Using SIESTA with PW91, we computed the band gap, effective electron mass and effective hole mass of 13 crystals that contain germanium. The table summarizes the results. Prior to these calculations, each structure was relaxed using PBEsol. Mean atomic mass is set by the formula alone and is not a calculated quantity. Calculations of this kind do not show whether all of these crystals can be made, and some exist only on paper.

| crystal | structure | band gap (eV) | electron mass (mₑ) | mean atomic mass (u) | hole mass (mₑ) |
|---|---|---|---|---|---|
| SiGe4SnN8 | R3m | 1.542 | 0.508 | 39 | 0.7 |
| Hf2SiGeO8 | Pm | 2.472 | 0.469 | 49 | 1.8 |
| HfGeO4 | P-42_1m | 2.437 | 0.429 | 53 | 1.9 |
| ScAgGe2O6 | R-3 | 1.849 | 0.410 | 39 | 1.9 |
| Si4GeC5 | R3m | 1.953 | 0.379 | 25 | 0.6 |
| Si3GeC4 | Cm | 2.340 | 0.363 | 26 | 0.6 |
| AlAgGe2O6 | R-3 | 1.937 | 0.359 | 38 | 3.0 |
| SiGe3O8 | P2/m | 1.877 | 0.287 | 31 | 1.3 |
| SiGe | Imm2 | 0.467 | 0.255 | 50 | 0.1 |
| SiGe2SnO8 | Imm2 | 1.564 | 0.247 | 35 | 1.4 |
| Si7Ge5 | P3m1 | 0.375 | 0.244 | 47 | 0.2 |
| SiGe3Sn2N8 | Cm | 1.118 | 0.167 | 43 | 0.8 |
| Si3GeSn2 | I-4m2 | 0.321 | 0.060 | 66 | 0.1 |

On the whole, entries whose effective electron mass is larger also show a larger band gap. Despite an effective electron mass of 0.508 mₑ, larger than the 0.363 mₑ of Si3GeC4, SiGe4SnN8 has a band gap of 1.542 eV, which is smaller than the 2.340 eV of Si3GeC4. Compare SiGe2SnO8 and Si7Ge5. Their effective electron masses are close, 0.247 mₑ and 0.244 mₑ, yet their band gaps are 1.564 eV and 0.375 eV. Mean effective electron mass: 0.245 mₑ for the 4 crystals that contain tin, 0.355 mₑ for the others. In this set, the effective electron mass is largest for SiGe4SnN8 (0.508 mₑ) and smallest for Si3GeSn2 (0.060 mₑ).